**Mean nearest-neighbour distance, surface energy and net spin moment per atom in films that contain iron, calculated values**

Below are 9 films that contain iron. For each, the table gives mean nearest-neighbour distance, surface energy and net spin moment per atom as calculated with PBE in VASP.

| crystal | crystal structure | film | mean nearest-neighbour distance (Å) | surface energy (J/m²) | net moment per atom (μB) |
|---|---|---|---|---|---|
| Fe3Co2Ni(010) | Cmmm | 5.8 Å | 2.4254 | 2.32 | 2.1 |
| Fe2Ni9Pt(0001) | P-3m1 | 12.4 Å | 2.4994 | 2.09 | 1.0 |
| FeGe(10-10) | P6/mmm | 10.0 Å | 2.4303 | 1.44 | 0.8 |
| FeNiPt(11-20) | P3m1 | 5.3 Å | 2.4502 | 1.95 | 1.3 |
| Fe2NiNO(110) | I4mm | 5.9 Å | 1.8986 | 0.84 | 1.3 |
| FeCo(11-20) | R-3m | 7.6 Å | 2.4232 | 2.35 | 2.2 |
| Fe3Co(010) | Cmmm | 4.0 Å | 2.3937 | 2.30 | 2.5 |
| FeNi2Pt(11-20) | P-6m2 | 5.3 Å | 2.4661 | 1.96 | 1.1 |
| AlFe2Co3(110) | P4/mmm | 8.1 Å | 2.4061 | 2.17 | 1.6 |

Fe3Co(010) has the largest net spin moment per atom in the table, 2.5 μB. FeGe(10-10) has the smallest net spin moment per atom, 0.8 μB. There is a tendency here. Crystals with a higher surface energy usually have a larger net spin moment per atom. Fe2Ni9Pt(0001) goes against this: its surface energy is higher than that of Fe2NiNO(110) (2.09 J/m² against 0.84 J/m²), yet its net spin moment per atom is smaller (1.0 μB against 1.3 μB).